Computed longitudinal speed of sound and formation energy for crystals of space group C2

For 19 crystals of space group C2 I ran PET-MAD-S 1.6 calculations in UPET to get the longitudinal speed of sound and formation energy. The values are in the table. The mean atomic mass is fixed by the formula, so it is not part of the calculated results.

| crystal | mean atomic mass (u) | longitudinal speed of sound (km/s) | formation energy (eV/atom) |
|---|---|---|---|
| Ta3NbAs3P | 111 | 5.18 | -0.7527 |
| HfTiN2 | 64 | 6.49 | -1.9415 |
| Nb4AsN3 | 61 | 7.33 | -0.8124 |
| TaNbN2 | 75 | 6.76 | -1.3027 |
| Al4N3F3 | 21 | 8.27 | -2.1869 |
| Cd6TeS5 | 80 | 3.89 | -0.7698 |
| Sc2In2P3F3 | 47 | 4.51 | -1.9001 |
| Ti2WMoSi4Ge4 | 65 | 6.44 | -0.2833 |
| Al2AsP | 40 | 6.54 | -0.6689 |
| Mg4CdHg5Te10 | 124 | 2.96 | -0.5965 |
| Ti2Ta2NbVSi12 | 52 | 7.33 | -0.4925 |
| AlIn4As3N2 | 74 | 4.86 | -0.3032 |
| Mg3ZnSi2Sn2N8 | 34 | 7.62 | -0.8184 |
| ZnCu3SiSn3P8 | 56 | 5.00 | -0.1048 |
| In2Ag2Te3S | 108 | 3.22 | -0.4183 |
| Si3Ge5Pb2 | 86 | 4.35 | 0.1353 |
| Nb2WCN2 | 68 | 7.12 | -0.8290 |
| Al2Ga2Bi2SbP | 96 | 4.04 | -0.1644 |
| AlGa2In4As7 | 82 | 4.37 | -0.4180 |

Of all rows, Al4N3F3 shows the highest longitudinal speed of sound, at 8.27 km/s. The lowest longitudinal speed of sound belongs to Mg4CdHg5Te10, at 2.96 km/s. The longitudinal speed of sound and the mean atomic mass tend to move in opposite directions in this table, although a few rows break the pattern.

TaNbN2 and Sc2In2P3F3 do not fit the trend: longitudinal speed of sound 6.76 km/s against 4.51 km/s, yet mean atomic mass 75 u against 47 u, so the mean atomic mass of TaNbN2 is higher. Taking only the 3 crystals that contain tellurium, I get a mean longitudinal speed of sound of 3.36 km/s. The others give 6.01 km/s.

These calculations don't tell me whether all of these crystals can actually be made. Some exist only on paper.